Below are the distance to the site's neighbours, density of states near the Fermi level and change in volume per atom for 14 point defects in crystals that contain silicon. All values are my own calculations, done with PBE in GPAW 26.7.0.

<table>
<tr><th>crystal</th><th>crystal structure</th><th>defect</th><th>mean distance to neighbours (Å)</th><th>DOS within 0.4 eV of the Fermi level (states/eV per atom)</th><th>change in volume (%)</th></tr>
<tr><td>Si3Ge4Sn</td><td>P3m1</td><td>Al-doped, cell of 32 atoms</td><td>2.4630</td><td>0.098</td><td>0.4</td></tr>
<tr><td>SiGe2Sn</td><td>R3m</td><td>Bi-doped, +3% biaxial strain in the (0001) plane, cell of 28 atoms</td><td>2.7762</td><td>0.147</td><td>0.2</td></tr>
<tr><td>Si4Ge3C</td><td>P-43m</td><td>Bi-doped, cell of 32 atoms</td><td>2.5862</td><td>0.157</td><td>3.2</td></tr>
<tr><td>WSi2</td><td>I4/mmm</td><td>Ta-doped, cell of 27 atoms</td><td>2.6499</td><td>0.182</td><td>0.8</td></tr>
<tr><td>W3Si5Ge</td><td>Fmm2</td><td>Bi-doped, cell of 27 atoms</td><td>2.7719</td><td>0.201</td><td>4.0</td></tr>
<tr><td>PtIrSiGe</td><td>Pm</td><td>12.5% Zn, −1.5% biaxial strain in the (001) plane</td><td>2.6899</td><td>0.227</td><td>−0.1</td></tr>
<tr><td>Si3Ge4C</td><td>Pm</td><td>25% Sb</td><td>2.6346</td><td>0.239</td><td>6.3</td></tr>
<tr><td>Co4NiSi10</td><td>C2/m</td><td>25% Pt</td><td>2.4962</td><td>0.249</td><td>5.2</td></tr>
<tr><td>NbSiC2</td><td>P3m1</td><td>16.7% Bi</td><td>2.5099</td><td>0.301</td><td>9.2</td></tr>
<tr><td>ZrSi</td><td>Pnma</td><td>25% Nb, −0.75% biaxial strain in the (010) plane</td><td>2.7415</td><td>0.400</td><td>−1.8</td></tr>
<tr><td>ZrTi3Si4</td><td>Pm</td><td>8.33% V</td><td>2.6645</td><td>0.433</td><td>−0.6</td></tr>
<tr><td>NbMoSi2Ge2</td><td>Pm</td><td>25% In</td><td>2.9095</td><td>0.501</td><td>4.0</td></tr>
<tr><td>TiSi</td><td>Pnma</td><td>25% Zn, +2.4% biaxial strain in the (100) plane</td><td>2.6359</td><td>0.665</td><td>1.6</td></tr>
<tr><td>TiCoSi</td><td>P-62m</td><td>16.7% Ge</td><td>2.4962</td><td>0.741</td><td>1.1</td></tr>
</table>

There is no clear tendency linking change in volume per atom and density of states near the Fermi level among these entries. Mean density of states near the Fermi level: 0.613 states/eV per atom for the 3 crystals that contain titanium, 0.246 states/eV per atom for the others. I get the highest density of states near the Fermi level for TiCoSi with 16.7% Ge, at 0.741 states/eV per atom, and the lowest density of states near the Fermi level for Al-doped Si3Ge4Sn, at 0.098 states/eV per atom.